Listed below are the density of states near the Fermi level and work function of 9 films that contain molybdenum. All values were calculated at the PBE level, with SIESTA 5.4.2 used throughout. The calculations were based on structures relaxed in advance with PBEsol.

```
crystal	crystal structure	film	DOS within 0.2 eV of the Fermi level (states/eV per atom)	work function (eV)
WMo3(010)	Immm	8.9 Å	0.88	4.272
WMoSi4(010)	P2_1/m	9.0 Å	0.45	4.148
MoGe2(100)	Pnma	9.5 Å	0.57	4.592
NbMoN2(11-20)	P-6m2	7.2 Å	0.49	3.848
W3Mo(010)	Immm	8.9 Å	0.75	4.458
MoN(10-10)	P6_3/mmc	12.3 Å	0.52	4.519
VMoN2(10-10)	P-3m1	9.6 Å	0.50	4.084
WMo6(11-20)	R-3	5.9 Å	1.04	3.910
PdPt3Mo2(110)	Pmm2	9.0 Å	0.70	5.026
```

The extremes of the density of states near the Fermi level are given by WMo6(11-20) with 1.04 states/eV per atom at the upper end and by WMoSi4(010) with 0.45 states/eV per atom at the lower end. From the values obtained, no clear connection between the density of states near the Fermi level and the work function is found. A mean density of states near the Fermi level of 0.50 states/eV per atom is obtained for the 3 crystals that contain nitrogen, compared with 0.73 states/eV per atom for the rest.